The following 9 crystals that contain cadmium were calculated with PBEsol in VASP 6.6.1, and the table reports their minimum optical phonon frequency, maximum zone-centre phonon frequency without LO shift and volume per atom. Of the quantities listed, the mean atomic mass is the one determined by the formula and not by the calculations.

| crystal | structure | min. optical phonon at Γ (cm⁻¹) | mean atomic mass (u) | max. phonon at Γ, no LO shift (cm⁻¹) | volume per atom (Å³) |
|---|---|---|---|---|---|
| CdCu3O4 | Pm-3m | 83 | 46 | 590 | 10.3 |
| CdSi2 | R-3m | 48 | 56 | 443 | 20.0 |
| Zn5Cd3S8 | P3m1 | 20 | 58 | 340 | 21.2 |
| BaCdCl2F2 | R-3m | -141 | 60 | 323 | 24.0 |
| MgCdSeS | Pmm2 | 63 | 62 | 334 | 25.3 |
| Cd2C | antifluorite | 144 | 79 | 167 | 16.2 |
| Cd3TeS2 | I-4m2 | 38 | 88 | 266 | 27.7 |
| Cd4Ni | I4/mmm | 51 | 102 | 204 | 21.4 |
| Cd3TeSe2 | Cmc2_1 | 30 | 104 | 188 | 30.1 |

Taken as a whole, the entries with a larger volume per atom also show a higher mean atomic mass in most cases. A case that does not fit is the comparison of Zn5Cd3S8 (volume per atom 21.2 Å³, mean atomic mass 58 u) with Cd2C (volume per atom 16.2 Å³, mean atomic mass 79 u), where the larger volume per atom is accompanied by a lower mean atomic mass. Although their volumes per atom are almost equal, at 21.2 Å³ and 21.4 Å³, Zn5Cd3S8 and Cd4Ni differ markedly in mean atomic mass: 58 u against 102 u.

Negative entries in the phonon frequency table should be read as imaginary frequencies, and they indicate that the structure is not stable in this form.